For this report, 10 films with (11-20) faces were studied. Their maximum atomic spin moment and work function, as calculated with PBE in SIESTA 5.4.2, are shown in the table.

```
crystal	crystal structure	film	max. spin moment of an atom (μB)	work function (eV)
KCrS2(11-20)	R-3m	3.6 Å	2.94	3.00
FeNi(11-20)	WC type	7.4 Å	3.06	3.68
CoNiCu(11-20)	P3m1	6.3 Å	1.92	4.03
CoCu(11-20)	WC type	6.2 Å	1.91	4.15
NiCu(11-20)	R-3m	8.8 Å	0.51	4.31
CoNiPd(11-20)	P3m1	3.9 Å	2.08	4.31
NiPd(11-20)	R-3m	8.1 Å	0.96	4.38
NiPt(11-20)	R-3m	6.8 Å	0.90	4.44
MnTe(11-20)	NiAs type	6.3 Å	4.27	4.46
MnNiTeSe(11-20)	P3m1	5.8 Å	3.74	4.94
```

- Looking at the work function, the two ends of the range are MnNiTeSe(11-20) with 4.94 eV and KCrS2(11-20) with 3.00 eV.
- Knowing the work function of a crystal here does not say much about its maximum atomic spin moment.
- NiPt(11-20) and MnTe(11-20) are almost equal in work function, at 4.44 eV and 4.46 eV, yet they differ clearly in maximum atomic spin moment, which is 0.90 μB for NiPt(11-20) and 4.27 μB for MnTe(11-20).